# Bulk modulus, lattice parameter c, Poisson's ratio and maximum zone-centre phonon frequency without LO shift of crystals of space group R3 that contain selenium

Below are the bulk modulus, lattice parameter c, Poisson's ratio and maximum zone-centre phonon frequency without LO shift of 7 crystals of space group R3 that contain selenium. We calculated them with rVV10, using the unnamed plane-wave code.

```json
[
  {"crystal": "Sn3Te5Se", "bulk modulus (GPa)": 43.2, "c (Å)": 17.1102, "Poisson's ratio": 0.41, "max. phonon at Γ, no LO shift (cm⁻¹)": 138},
  {"crystal": "GaAsP2Se6", "bulk modulus (GPa)": 23.9, "c (Å)": 19.9526, "Poisson's ratio": 0.37, "max. phonon at Γ, no LO shift (cm⁻¹)": 424},
  {"crystal": "Zn2SiGeSe6", "bulk modulus (GPa)": 40.5, "c (Å)": 18.9068, "Poisson's ratio": 0.34, "max. phonon at Γ, no LO shift (cm⁻¹)": 319},
  {"crystal": "Cr2SiGeSe6", "bulk modulus (GPa)": 37.9, "c (Å)": 19.4630, "Poisson's ratio": 0.28, "max. phonon at Γ, no LO shift (cm⁻¹)": 429},
  {"crystal": "Mo3Te5Se", "bulk modulus (GPa)": 40.1, "c (Å)": 20.9100, "Poisson's ratio": 0.27, "max. phonon at Γ, no LO shift (cm⁻¹)": 284},
  {"crystal": "Zr3Te5Se", "bulk modulus (GPa)": 29.1, "c (Å)": 20.1303, "Poisson's ratio": 0.23, "max. phonon at Γ, no LO shift (cm⁻¹)": 210},
  {"crystal": "Hf3Te5Se", "bulk modulus (GPa)": 28.6, "c (Å)": 20.1565, "Poisson's ratio": 0.22, "max. phonon at Γ, no LO shift (cm⁻¹)": 181}
]
```

Here Poisson's ratio and lattice parameter c mostly move in opposite directions. A higher Poisson's ratio usually comes with a smaller lattice parameter c. GaAsP2Se6 and Zn2SiGeSe6 break the pattern. With 0.37 against 0.34, GaAsP2Se6 has the higher Poisson's ratio. Its lattice parameter c of 19.9526 Å is larger than the 18.9068 Å of Zn2SiGeSe6. Of all the crystals here, Sn3Te5Se has the highest Poisson's ratio: 0.41. At the other end sits Hf3Te5Se, with 0.22.